# Computed mean nearest-neighbour distance and maximum atomic spin moment for a set of crystals of space group P6_3/mmc

Here we compare 8 crystals of space group P6_3/mmc in terms of their mean nearest-neighbour distance and maximum atomic spin moment. The values were computed with r2SCAN, using VASP.

| crystal | mean nearest-neighbour distance (Å) | max. spin moment of an atom (μB) |
|---|---|---|
| YFeO3 | 2.01 | 4.1 |
| SrMnO3 | 2.06 | 2.8 |
| CrCoGe | 2.44 | 2.9 |
| Nb2FeCo3 | 2.50 | 2.7 |
| RbNiCl3 | 2.62 | 1.6 |
| RbVCl3 | 2.70 | 2.6 |
| RbVBr3 | 2.86 | 2.7 |
| CsVI3 | 3.12 | 2.7 |

As a rule, crystals with a larger maximum atomic spin moment tend to have a smaller mean nearest-neighbour distance, though the tendency is not strict. A counterexample is provided by CsVI3 and RbNiCl3. With a maximum atomic spin moment of 2.7 μB, CsVI3 lies above RbNiCl3 at 1.6 μB, but its mean nearest-neighbour distance, at 3.12 Å, is larger than the 2.62 Å found for RbNiCl3. In this set, no crystal exceeds CsVI3 in mean nearest-neighbour distance (3.12 Å), and none falls below YFeO3 (2.01 Å).